The table lists band gap and mean nearest-neighbour distance for 8 crystals of space group P6_3/mmc. All values were calculated with vdW-DF-cx in SIESTA.

| crystal | band gap (eV) | mean nearest-neighbour distance (Å) |
|---|---|---|
| MgF2 | 5.53 | 1.9540 |
| MgCl2 | 3.44 | 2.4461 |
| MgBr2 | 2.16 | 2.6135 |
| MgI2 | 1.06 | 2.8601 |
| Li3P | 0.75 | 2.5079 |
| Si | 0.44 | 2.3698 |
| MgCuSb | 0.00 | 2.7273 |
| BP | 0.00 | 1.8768 |

No consistent trend links the mean nearest-neighbour distance to the band gap across these crystals.